### Crystals of space group P3m1: formation energy, density and volume per atom

Calculations with r2SCAN+rVV10 in the unnamed code gave the formation energy, density and volume per atom of the 7 crystals of space group P3m1 listed here.

| crystal | formation energy (eV/atom) | density (g/cm³) | volume per atom (Å³) |
|---|---|---|---|
| Al3GaP2N2 | −0.64 | 3.277 | 15.243 |
| AlAgS2 | −0.91 | 4.556 | 18.129 |
| MgGe2SnO5 | −1.48 | 4.596 | 14.785 |
| Ga2GeSb2Se7 | −0.35 | 5.822 | 23.967 |
| SbAs5Te7Se2 | −0.02 | 6.196 | 27.649 |
| NbW3Te4Se4 | −0.41 | 8.663 | 23.492 |
| HfNbMo2N4 | −0.94 | 10.269 | 10.497 |

- SbAs5Te7Se2 showed the highest formation energy in the table (−0.02 eV/atom), while the lowest formation energy, −1.48 eV/atom, was found for MgGe2SnO5.
- Crystals with a higher formation energy tended to have a larger volume per atom as well.
- An exception was Al3GaP2N2: its formation energy of −0.64 eV/atom was higher than the −0.91 eV/atom of AlAgS2, yet its volume per atom, 15.243 Å³, was smaller than that of AlAgS2, 18.129 Å³.